For 6 crystals of space group Fm-3m that contain bromine, the mean nearest-neighbour distance, transverse speed of sound and elastic constant C11 were calculated with PBEsol using the unnamed code, and the results are collected below.

```json
[
  {"crystal": "Na6CdBr8", "mean nearest-neighbour distance (Å)": 2.8745, "transverse speed of sound (km/s)": 1.69, "C11 (GPa)": 36.61},
  {"crystal": "K2SeBr6", "mean nearest-neighbour distance (Å)": 2.8074, "transverse speed of sound (km/s)": 1.39, "C11 (GPa)": 21.87},
  {"crystal": "Rb2SeBr6", "mean nearest-neighbour distance (Å)": 2.8211, "transverse speed of sound (km/s)": 1.31, "C11 (GPa)": 20.54},
  {"crystal": "Cs2SeBr6", "mean nearest-neighbour distance (Å)": 2.8431, "transverse speed of sound (km/s)": 1.22, "C11 (GPa)": 18.17},
  {"crystal": "Cs2ZrBr6", "mean nearest-neighbour distance (Å)": 2.8854, "transverse speed of sound (km/s)": 1.18, "C11 (GPa)": 17.10},
  {"crystal": "Cs2SnBr6", "mean nearest-neighbour distance (Å)": 2.8892, "transverse speed of sound (km/s)": 1.16, "C11 (GPa)": 16.83}
]
```

The mean nearest-neighbour distance is largest for Cs2SnBr6, at 2.8892 Å, and smallest for K2SeBr6, at 2.8074 Å. Across the table, a higher elastic constant C11 generally occurs with a smaller mean nearest-neighbour distance. The trend does not hold for Na6CdBr8 and Rb2SeBr6, among others: Na6CdBr8 has the higher elastic constant C11 of the two (36.61 GPa against 20.54 GPa) but a larger mean nearest-neighbour distance (2.8745 Å against 2.8211 Å).